# Calculated values of outward shift of the neighbours, gap between filled and empty levels, defect formation energy and maximum shift of a host atom for point defects in crystals that contain tantalum

We calculated the outward shift of the neighbours, gap between filled and empty levels, defect formation energy and maximum shift of a host atom of 8 point defects in crystals that contain tantalum with r2SCAN as implemented in VASP, and the values are collected in the table.

```
crystal,crystal structure,defect,mean outward shift of neighbours (Å),gap between filled and empty levels (eV),defect formation energy (eV),max. shift of a host atom (Å)
YTaO4,P2/c,"Y vacancy, cell of 23 atoms",0.15,0.723,15.547,0.288
YTaSi2O8,I-4,"Si vacancy (site 1 of 2), cell of 23 atoms",0.22,0.917,13.948,0.248
YTaGe2O8,I-4m2,"Ge vacancy (site 2 of 2), cell of 35 atoms",0.07,1.183,10.397,0.322
Ta3NbO10,Pm,"O vacancy (site 8 of 10), cell of 27 atoms",0.76,0.795,6.276,1.154
K2TaNbO6,Amm2,"O vacancy (site 4 of 5), cell of 29 atoms",0.16,0.000,6.140,0.188
Ta2Nb2AsP3,Cm,"P vacancy (site 3 of 3), cell of 23 atoms",0.03,0.000,4.622,0.072
TaFeSb,half-Heusler,"Fe-on-Sb antisite, cell of 24 atoms",-0.06,0.000,3.088,0.057
Ta2O5,C2/c,"O vacancy (site 1 of 3), cell of 27 atoms",-0.15,1.424,2.437,0.213
```

The defect formation energy was highest for the Y vacancy in YTaO4 (15.547 eV) and lowest for the O vacancy in Ta2O5 (2.437 eV). In most cases, a larger outward shift of the neighbours was accompanied by a higher defect formation energy.

Compared with the Y vacancy in YTaO4, the O vacancy in Ta3NbO10 had a larger outward shift of the neighbours (0.76 Å against 0.15 Å) but a lower defect formation energy (6.276 eV against 15.547 eV), contrary to the trend. Another exception concerned the O vacancy in K2TaNbO6 and the Ge vacancy in YTaGe2O8. The outward shift of the neighbours of the O vacancy in K2TaNbO6, 0.16 Å, was larger than the 0.07 Å of the Ge vacancy in YTaGe2O8, whereas its defect formation energy, 6.140 eV, was lower than the 10.397 eV found for the Ge vacancy in YTaGe2O8. A mean defect formation energy of 13.297 eV was found for the 3 crystals that contain yttrium, against 4.513 eV for the others. The defects were treated as neutral. Their energies were taken relative to the pure elements as the reservoir for added or removed atoms.